**Computed densities of states near the Fermi level of crystals that contain nickel**

The table below lists the densities of states near the Fermi level of 10 crystals that contain nickel, calculated with r2SCAN in GPAW 26.7.0. The relaxation of the structures was done separately, with LDA, before these calculations. The mean atomic mass column does not come from the calculations but from the chemical formula.

```
crystal                DOS within 0.2 eV of the Fermi level (states/eV per atom)  mean atomic mass (u)
NiPt (CsCl type)                                                           1.389                   127
TaNiSi (half-Heusler)                                                      0.667                    89
NiMoSi (half-Heusler)                                                      0.480                    61
Ni4SiGe3 (Pm)                                                              0.266                    60
Co2NiCu (Cm)                                                               0.809                    60
TiNiCu (I4mm)                                                              0.404                    57
TiAlNi2 (Heusler)                                                          0.791                    48
Co3NiSi4 (R3)                                                              0.371                    43
CoNi2Si6 (Immm)                                                            0.118                    38
NiSi2 (fluorite)                                                           0.268                    38
```

On the whole, the density of states near the Fermi level tends to be higher where the mean atomic mass is higher. This does not hold for Ni4SiGe3 and TiAlNi2. Although Ni4SiGe3 has a higher mean atomic mass, 60 u against 48 u, its density of states near the Fermi level of 0.266 states/eV per atom is lower than the 0.791 states/eV per atom of TiAlNi2.

A further case is TaNiSi compared with Co2NiCu. Their mean atomic mass values are 89 u and 60 u, so the higher mean atomic mass belongs to TaNiSi, while their density of states near the Fermi level values are 0.667 states/eV per atom and 0.809 states/eV per atom, which means the density of states near the Fermi level of TaNiSi is lower. Of all the crystals here, NiPt has the highest density of states near the Fermi level (1.389 states/eV per atom), while CoNi2Si6 has the lowest (0.118 states/eV per atom). Taking the 6 crystals that contain silicon on their own, their density of states near the Fermi level averages 0.362 states/eV per atom, against 0.848 states/eV per atom for the rest.